## Change in volume per atom and distance to the site's neighbours of point defects in crystals that contain cadmium

This table shows the change in volume per atom and distance to the site's neighbours of 9 point defects in crystals that contain cadmium. None of the values is measured: all were calculated in Quantum ESPRESSO 7.5 with PBEsol.

```
crystal    crystal structure                      defect  change in volume (%)  mean distance to neighbours (Å)
Cr2CdS4               spinel                      25% Pt                  0.29                             2.42
ZnCdO2                  P3m1                    16.7% Sn                  1.08                             2.29
Li2CdAu              Heusler                      25% Hg                  2.61                             2.78
MgZnCd2O4                 Pm  In-doped, cell of 32 atoms                  2.11                             2.07
CdSeO3                  Pnma                    12.5% Sb                  0.45                             1.94
Cd4Te3Se                 R3m                    6.25% In                  1.13                             2.80
CdGeO3                   R-3                      25% Sb                  7.62                             2.61
CdSnP2                   R3m                      25% Te                 10.90                             2.81
MgCd4Ag5              P4/mmm                      20% Pd                 -1.86                             2.99
```

Knowing the distance to the site's neighbours of a crystal here tells us little about its change in volume per atom.